The following table gives band gap, isotopically pure lattice thermal conductivity at 300 K, density and mean nearest-neighbour distance for 8 crystals of space group R-3m. The values were obtained with r2SCAN, as implemented in VASP 6.6.1.

```
crystal     band gap (eV)  lattice thermal conductivity at 300 K, single isotopes (W/(m K))  density (g/cm³)  mean nearest-neighbour distance (Å)
BP                   1.01                                                             398.4             2.97                                1.867
CsScSe2              1.69                                                               2.8             4.74                                2.957
CsYSe2               2.23                                                               2.8             4.83                                3.074
CsLaSe2              2.54                                                               2.1             4.89                                3.198
BAs                  0.48                                                             216.0             5.13                                1.913
Sc2AlIn2N5           1.83                                                               7.8             6.12                                2.227
YSc2In2N5            1.12                                                               9.4             6.32                                2.307
MgHfN2               1.64                                                              20.3             8.62                                2.213
```

Crystals with a higher isotopically pure lattice thermal conductivity at 300 K mostly have a smaller mean nearest-neighbour distance. YSc2In2N5 and Sc2AlIn2N5 run against this tendency. The isotopically pure lattice thermal conductivity at 300 K is 9.4 W/(m K) for YSc2In2N5 and 7.8 W/(m K) for Sc2AlIn2N5, but the mean nearest-neighbour distance of YSc2In2N5, 2.307 Å, is larger than that of Sc2AlIn2N5, 2.227 Å.

A mean isotopically pure lattice thermal conductivity at 300 K of 2.6 W/(m K) is found for the 3 crystals that contain selenium, against 130.4 W/(m K) for the remaining ones. BP shows the highest isotopically pure lattice thermal conductivity at 300 K in the table, 398.4 W/(m K), while CsLaSe2 shows the lowest, 2.1 W/(m K).